### Computed density and mean nearest-neighbour distance of selected crystals of space group P3m1

For 16 crystals of space group P3m1, the density and mean nearest-neighbour distance were computed with CHGNet 0.3.0, using the chgnet package. The results are given in the table. Unlike the other columns, the mean atomic mass follows from the chemical formula and needs no calculation.

```
crystal     mean atomic mass (u)  density (g/cm³)  mean nearest-neighbour distance (Å)
CoCu2AuSn4                   107             9.03                               2.6128
Ta2V2CrN5                     59            10.18                               2.1066
ZnCd5S6                       68             4.49                               2.5136
MgZn4CdO6                     41             5.22                               2.0091
Sc2AlGaN4                     30             3.93                               1.9814
Al7GaN8                       23             3.58                               1.9028
Al2GaN3                       28             4.18                               1.9093
Si7GeC8                       23             3.54                               1.8975
Mg2CdCo3O6                    36             5.77                               2.1554
CoNiPt                       104            13.56                               2.5265
ScGaIn2N4                     50             5.66                               2.0774
Zn3HgS4                       66             4.99                               2.3839
AlGa2As3                      65             4.57                               2.4779
CdHgTeS                      118             6.27                               2.6538
WMoTeO9                       46             5.37                               1.9194
AlIn3As3P                     78             4.82                               2.5670
```

Crystals with a higher mean atomic mass mostly have a larger mean nearest-neighbour distance as well, though this is a tendency and not a strict rule. The trend does not hold for ScGaIn2N4 and Mg2CdCo3O6. The mean atomic mass is 50 u for ScGaIn2N4 and 36 u for Mg2CdCo3O6, while the mean nearest-neighbour distance is 2.0774 Å and 2.1554 Å respectively, so the mean nearest-neighbour distance of ScGaIn2N4 is smaller. Looking at the mean nearest-neighbour distance column, the largest value is 2.6538 Å for CdHgTeS and the smallest is 1.8975 Å for Si7GeC8.